Take 8 crystals of the CdI2 type. Their lattice parameter a and band gap were worked out with optB88-vdW in VASP, and that is what the table shows.

| crystal | a (Å) | band gap (eV) |
|---|---|---|
| W2C | 3.0628 | 0.000 |
| Se2C | 3.1276 | 0.000 |
| Cu2Ir | 2.6699 | 0.000 |
| Cu2Rh | 2.6467 | 0.000 |
| SnSe2 | 3.8884 | 0.334 |
| ZrS2 | 3.6763 | 0.838 |
| HfS2 | 3.6362 | 1.018 |
| SiS2 | 3.3107 | 1.389 |

- The band gap and the lattice parameter a go the same way on the whole, in that the larger the one, the larger the other, as a rule rather than without fail.
- An exception is SiS2: its band gap is larger than that of SnSe2 (1.389 eV against 0.334 eV), yet its lattice parameter a is smaller (3.3107 Å against 3.8884 Å).
- If you split the table, the 3 crystals that contain sulfur come to a mean lattice parameter a of 3.5411 Å, and the rest to 3.0791 Å.
- Of all the crystals here, the lattice parameter a is largest for SnSe2 (3.8884 Å) and smallest for Cu2Rh (2.6467 Å).